### Poisson's ratio, volume per atom, shear modulus and elastic constant C11 for a set of crystals of three elements

This table holds 10 crystals of three elements. For each one it gives the Poisson's ratio, volume per atom, shear modulus and elastic constant C11, as calculated with PET-OMAD-S in UPET.

```
crystal   structure  Poisson's ratio  volume per atom (Å³)  shear modulus (GPa)  C11 (GPa)
TaV5N6        P-62m           0.2458                   8.7               191.79      561.0
Ta2NbC3      I4/mmm           0.2821                  11.0               151.85      487.7
YRh3B         Pm-3m           0.3038                  14.3                84.54      337.6
Lu3ZrP4       Pm-3m           0.2748                  19.4                46.52      217.7
YSc3P4         R-3m           0.2213                  19.0                62.34      168.6
CdZnS2          R3m           0.3392                  21.9                23.78      100.2
Cu2TeS         P3m1           0.4330                  20.2                10.46       81.8
SnPb2C         P3m1           0.4156                  25.0                 8.22       69.0
ZnPb2Te3      P-3m1           0.3757                  29.5                12.22       55.1
NaReO4       I4_1/a           0.3021                  14.0                12.62       47.0
```

The shear modulus and the volume per atom tend to move in opposite ways. A higher shear modulus usually comes with a smaller volume per atom. Compare Lu3ZrP4 and NaReO4: shear modulus 46.52 GPa and 12.62 GPa, volume per atom 19.4 Å³ and 14.0 Å³. Here the crystal with the higher shear modulus has the larger volume per atom, against the trend. The volume per atom is largest for ZnPb2Te3 (29.5 Å³) and smallest for TaV5N6 (8.7 Å³).